## Computed formation energy, lattice parameter b, lattice parameter a and maximum atomic spin moment for a set of crystals of space group Pmma that contain boron

Each row of the table corresponds to one of 6 crystals of space group Pmma that contain boron and gives its formation energy, lattice parameter b, lattice parameter a and maximum atomic spin moment. The values were calculated with PBE using VASP 6.6.1.

```
crystal,formation energy (eV/atom),b (Å),a (Å),max. spin moment of an atom (μB)
Zn5Co7BC2,-0.005,2.65,10.400,0.33
Zn5Ni7B3,-0.235,2.72,10.961,0.00
NbCr2Ru3B3,-0.337,2.96,10.672,0.23
VRuB,-0.539,2.95,10.598,0.00
TaNb2Mn3B3,-0.563,3.11,10.589,0.05
VFeB,-0.574,2.98,9.930,0.91
```

In general, the maximum atomic spin moment runs against the lattice parameter a: where the lattice parameter a is larger, the maximum atomic spin moment is usually smaller. An example that runs the other way is NbCr2Ru3B3, whose lattice parameter a of 10.672 Å is larger than the 10.598 Å of VRuB, while its maximum atomic spin moment, 0.23 μB, is larger than the 0.00 μB found for VRuB.